The table lists the shear modulus and Poisson's ratio of 13 crystals of space group R3m, calculated with PET-MAD-S 1.6 in UPET 0.3.1.

| crystal | shear modulus (GPa) | Poisson's ratio |
|---|---|---|
| TiWC | 71.9 | 0.359 |
| CdPbP2 | 21.3 | 0.325 |
| ZrTaNb2N4 | 99.2 | 0.317 |
| TiRe3Te4S4 | 25.9 | 0.315 |
| TiWMoC2 | 104.8 | 0.311 |
| SiGeSn2 | 23.2 | 0.298 |
| GaIn3SbP3 | 30.5 | 0.285 |
| Al2PN | 68.6 | 0.265 |
| AlGa4Sb5 | 27.8 | 0.262 |
| LiScNCl | 45.1 | 0.249 |
| Al3Ga4As7 | 40.0 | 0.247 |
| InBSbAs | 41.8 | 0.239 |
| ZrTiCS | 109.1 | 0.223 |

The values of shear modulus scatter without a clear dependence on Poisson's ratio. For ZrTaNb2N4 and TiRe3Te4S4, the Poisson's ratio is almost the same, 0.317 and 0.315, whereas the shear modulus is clearly different, 99.2 GPa and 25.9 GPa.